## Maximum shift of a host atom and defect formation energy of point defects in crystals that contain antimony: calculated values

We calculated the maximum shift of a host atom and defect formation energy of 13 point defects in crystals that contain antimony with SevenNet-0, running SevenNet, and the values are set out in the table below.

```json
[
  {"crystal": "GaIn2Sb3", "crystal structure": "P3m1", "defect": "Sb-on-In antisite (site 1 of 2), cell of 24 atoms", "max. shift of a host atom (Å)": 0.075, "defect formation energy (eV)": 0.639},
  {"crystal": "Ga6SbAs5", "crystal structure": "P31m", "defect": "Ga interstitial, cell of 37 atoms", "max. shift of a host atom (Å)": 0.088, "defect formation energy (eV)": 1.450},
  {"crystal": "Ga2SbAs", "crystal structure": "R3m", "defect": "Ga interstitial, cell of 29 atoms", "max. shift of a host atom (Å)": 0.117, "defect formation energy (eV)": 1.388},
  {"crystal": "Nb5Sb4", "crystal structure": "I4/m", "defect": "H interstitial, cell of 28 atoms", "max. shift of a host atom (Å)": 0.150, "defect formation energy (eV)": -0.389},
  {"crystal": "Ga4SbAs2P", "crystal structure": "Pm", "defect": "Sb-on-As antisite (site 1 of 2), −2.4% biaxial strain in the (001) plane, cell of 32 atoms", "max. shift of a host atom (Å)": 0.154, "defect formation energy (eV)": 0.593},
  {"crystal": "Ga2SbP", "crystal structure": "P-4m2", "defect": "Sb-on-P antisite, cell of 32 atoms", "max. shift of a host atom (Å)": 0.225, "defect formation energy (eV)": 0.613},
  {"crystal": "Bi2Sb2Te5Se", "crystal structure": "Cm", "defect": "Te vacancy (site 3 of 5), cell of 29 atoms", "max. shift of a host atom (Å)": 0.233, "defect formation energy (eV)": 0.810},
  {"crystal": "GaSb", "crystal structure": "I-4m2", "defect": "Sb-on-Ga antisite, cell of 32 atoms", "max. shift of a host atom (Å)": 0.383, "defect formation energy (eV)": 0.082},
  {"crystal": "TaSbO5", "crystal structure": "C2/m", "defect": "Ta vacancy, cell of 27 atoms", "max. shift of a host atom (Å)": 0.503, "defect formation energy (eV)": 16.402},
  {"crystal": "Al5SbAs3P", "crystal structure": "R3m", "defect": "As vacancy (site 1 of 3), cell of 69 atoms", "max. shift of a host atom (Å)": 0.584, "defect formation energy (eV)": 3.269},
  {"crystal": "Rb2Ca2SbAs", "crystal structure": "P4mm", "defect": "Rb interstitial, +1.5% biaxial strain in the (001) plane, cell of 25 atoms", "max. shift of a host atom (Å)": 0.628, "defect formation energy (eV)": 0.398},
  {"crystal": "Al3Ga2Sb5", "crystal structure": "R3m", "defect": "O interstitial, cell of 31 atoms", "max. shift of a host atom (Å)": 0.710, "defect formation energy (eV)": -2.811},
  {"crystal": "Th2SbN2", "crystal structure": "I4/mmm", "defect": "Th interstitial, −2% biaxial strain in the (001) plane, cell of 26 atoms", "max. shift of a host atom (Å)": 0.772, "defect formation energy (eV)": 2.233}
]
```

The defect formation energy and the maximum shift of a host atom did not show any clear connection here. All defects were treated as neutral. Their energies were given for atoms exchanged with the pure elements.